**Electron affinity, ionisation energy and minimum direct gap of single layers, a worked exercise**

The table below lists the electron affinity, ionisation energy and minimum direct gap of 6 single layers, all calculated with LDA in GPAW with local orbitals. It should be borne in mind that the atomic positions and cell shapes come from a prior relaxation with r2SCAN+rVV10.

| crystal | electron affinity (eV) | ionisation energy (eV) | minimum direct gap (eV) |
|---|---|---|---|
| SiC | 2.69 | 5.1 | 2.424 |
| Ge2TeSe | 3.69 | 4.6 | 0.932 |
| SnPS3 | 4.19 | 5.8 | 1.734 |
| B2O3 | 2.33 | 7.4 | 5.647 |
| GeH | 3.62 | 4.8 | 1.223 |
| Ge2Bi2Se5 | 4.83 | 5.5 | 0.787 |

Crystals with a larger electron affinity tend, on the whole, to have a smaller minimum direct gap. Compare SnPS3 with Ge2TeSe. The electron affinity of SnPS3 is larger (4.19 eV against 3.69 eV), while its minimum direct gap is larger (1.734 eV against 0.932 eV). At one end of the range of minimum direct gaps stands B2O3, with 5.647 eV. At the other end is Ge2Bi2Se5, with 0.787 eV. The 3 crystals that contain germanium have a mean minimum direct gap of 0.981 eV, while the others average 3.268 eV.